### Calculated band gaps for crystals of space group R3m

Here are band gaps for 10 crystals of space group R3m. None of these are measured. They were calculated with LAK in VASP. Before these calculations, the structures had been relaxed with PBE. Unlike the other columns, the mean atomic mass is not computed. The formula gives it.

```
crystal	mean atomic mass (u)	band gap (eV)
Ta3V8W	95	0.000
In7As3P4	82	0.798
In2PN	69	0.000
Ga2AsP	61	1.645
SnGeSiC	58	0.000
Al5In2As5P2	57	1.453
AlBiO3	57	3.225
GaB3Sb2P2	51	0.960
Si6GeSn	45	0.749
HfSi6Ge3C4	44	0.000
```

Sorting by mean atomic mass gives no clear order in band gap. The two look unrelated in this set. Compare SnGeSiC and Al5In2As5P2. The mean atomic mass is almost equal (58 u, 57 u). The band gap is not (0.000 eV, 1.453 eV). Consider the 3 crystals that contain germanium. On average their band gap is 0.250 eV. The remaining crystals average 1.154 eV.